Films with (010) faces, calculated surface energy, mean nearest-neighbour distance and work function

Listed below are 9 films with (010) faces together with their surface energy, mean nearest-neighbour distance and work function. All values were calculated with PBEsol using GPAW.

```
crystal	crystal structure	film	surface energy (J/m²)	mean nearest-neighbour distance (Å)	work function (eV)
NiPdGe2(010)	P2_1/m	7.0 Å	1.5	2.354	4.604
Pt2Se3S(010)	Cm	5.6 Å	1.0	2.389	5.465
Pt2SiGe(010)	Pmc2_1	18.1 Å	2.0	2.422	4.687
Si2Ge3Pb(010)	Imm2	18.4 Å	1.1	2.464	4.687
TiSi2(010)	Fddd	6.1 Å	2.1	2.506	4.741
CrMo(010)	Cmmm	10.7 Å	3.1	2.508	4.662
TaMo(010)	Cmmm	13.8 Å	2.8	2.718	4.744
TaW(010)	Cmmm	13.7 Å	3.0	2.735	4.875
Ag2PdSn(010)	P2_1/m	9.4 Å	0.9	2.759	4.640
```

In this table, work function and surface energy do not appear to be related in any clear way. The work function of Si2Ge3Pb(010), 4.687 eV, is close to that of CrMo(010), 4.662 eV. The surface energy, however, is 1.1 J/m² for Si2Ge3Pb(010) and 3.1 J/m² for CrMo(010). The work function of Pt2Se3S(010), 5.465 eV, is the largest value in the table. At the other end, 4.604 eV is obtained for NiPdGe2(010).